Films that contain nitrogen: band gap, ionisation energy and electron affinity

Below are 11 films that contain nitrogen with their band gap, ionisation energy and electron affinity. The values come from calculations with RPBE, run in SIESTA. The structures come from an earlier relaxation with PBE.

| crystal | crystal structure | film | band gap (eV) | ionisation energy (eV) | electron affinity (eV) |
|---|---|---|---|---|---|
| Si2N2O(110) | Cmc2_1 | 18.9 Å | 3.70 | 6.6 | 2.885 |
| Ge2N2O(010) | Cmc2_1 | 5.8 Å | 1.50 | 6.2 | 4.688 |
| SiGeN2O(010) | Cm | 7.5 Å | 1.52 | 6.2 | 4.673 |
| AlGaPN(11-20) | P3m1 | 5.3 Å | 1.14 | 5.2 | 4.085 |
| GaInN2(110) | I-42d | 6.8 Å | 0.91 | 5.1 | 4.190 |
| In5As2P2N(11-20) | R3m | 4.2 Å | 1.70 | 5.1 | 3.359 |
| ZnSiN2(11-20) | P3m1 | 9.2 Å | 1.12 | 4.8 | 3.701 |
| ScAl3Ga2N6(010) | C2/m | 8.9 Å | 0.29 | 4.7 | 4.445 |
| GeSnN2(010) | Ima2 | 11.7 Å | 0.62 | 4.2 | 3.580 |
| Sc2AlN3(001) | I4/mmm | 19.6 Å | 0.20 | 2.7 | 2.503 |
| YSc2N3(010) | C2/m | 14.8 Å | 0.15 | 2.2 | 2.086 |

The largest value of the ionisation energy is 6.6 eV, for Si2N2O(110). The smallest is 2.2 eV, for YSc2N3(010). Crystals with a larger band gap mostly have a higher ionisation energy. One exception is In5As2P2N(11-20). It has a larger band gap than Ge2N2O(010) (1.70 eV against 1.50 eV), but a lower ionisation energy (5.1 eV against 6.2 eV). Mean ionisation energy of the 3 crystals that contain scandium: 3.2 eV. Mean ionisation energy of the others: 5.4 eV.